We calculated Poisson's ratio and Debye temperature for 12 crystals that contain zinc with MACE-MPA-0+D3(BJ), using MACE. The table gives the results.

```
crystal	structure	Poisson's ratio	elastic Debye temperature (K)
Zn3Te2S	Cmc2_1	0.334	226
Zn3Cd5Se8	Cm	0.363	188
Zn3CdO4	R-3m	0.344	438
Zn4Sn4SbP7	P1	0.321	294
Sc2ZnO4	spinel	0.314	593
Mg4Zn3O7	R3m	0.274	662
ZnCdSiO4	I2_12_12_1	0.386	325
Zn3Be2O5	Imm2	0.313	558
Zn2Cd2GePbO8	Pmm2	0.361	342
ZnSiO3	C2/m	0.258	505
TiZn2GeO6	R3	0.363	468
MgZn4O5	C2/m	0.316	552
```

Where the Debye temperature is higher, the Poisson's ratio is mostly lower. Against this tendency, TiZn2GeO6 has a higher Debye temperature than Zn4Sn4SbP7 (468 K against 294 K) and still a higher Poisson's ratio (0.363 against 0.321). ZnCdSiO4 has the highest Poisson's ratio in the table, 0.386. The lowest Poisson's ratio, 0.258, belongs to ZnSiO3.